**Computed band gaps of crystals of space group P-4m2 that contain oxygen**

Here we list band gaps for 11 crystals of space group P-4m2 that contain oxygen. The calculations used PBEsol and were run in GPAW. The mean atomic mass is given by the formula of each crystal. It is not a result of the calculations.

| crystal | band gap (eV) | mean atomic mass (u) |
|---|---|---|
| MgZnCd2O4 | 0.39 | 47.31 |
| ZrNbSn2O8 | 0.00 | 45.80 |
| SiGe3O8 | 3.45 | 31.16 |
| TaNbV2O8 | 0.00 | 41.98 |
| ZrTi2NbO8 | 0.00 | 33.99 |
| ZnHgO2 | 0.00 | 74.49 |
| Ba2Sr2Zr2SnPbO12 | 2.37 | 57.51 |
| Zr3TiO8 | 2.31 | 37.46 |
| GeSn3O8 | 1.55 | 46.40 |
| ZrHf3O8 | 4.24 | 62.89 |
| ZrHfSi2O8 | 3.14 | 37.82 |

Knowing the band gap of a crystal here does not help predict its mean atomic mass. 3 crystals in the table contain niobium. Their mean band gap is 0.00 eV, against 2.18 eV for the rest.